For 6 crystals that contain palladium we have calculated the density and volume per atom with revPBE, using the unnamed plane-wave code, and the results are collected in the following table. One column stands apart: the mean atomic mass is fixed by the formula and is not a result of the calculations.

```
crystal              mean atomic mass (u)  density (g/cm³)  volume per atom (Å³)
Fe4Ni3PdB8 (Cm)                        37            7.369                   8.3
Fe4NiPd3B8 (Cm)                        43            7.976                   8.9
FePdB2 (Pmn2_1)                        46            8.266                   9.2
CoPd (R-3m)                            83           10.020                  13.7
Sc2Pd3Ru3C2 (P-4m2)                    74            8.582                  14.2
NiPdSiGe (Pmn2_1)                      66            7.516                  14.7
```

A larger volume per atom mostly goes together with a higher mean atomic mass in this table, although some crystals depart from this. One departure from the rule is found in NiPdSiGe, whose volume per atom of 14.7 Å³ is larger than the 13.7 Å³ of CoPd, while its mean atomic mass of 66 u is lower than the 83 u of CoPd. Taking the 3 crystals that contain boron on their own, we find a mean volume per atom of 8.8 Å³. For the remaining crystals the mean is 14.2 Å³.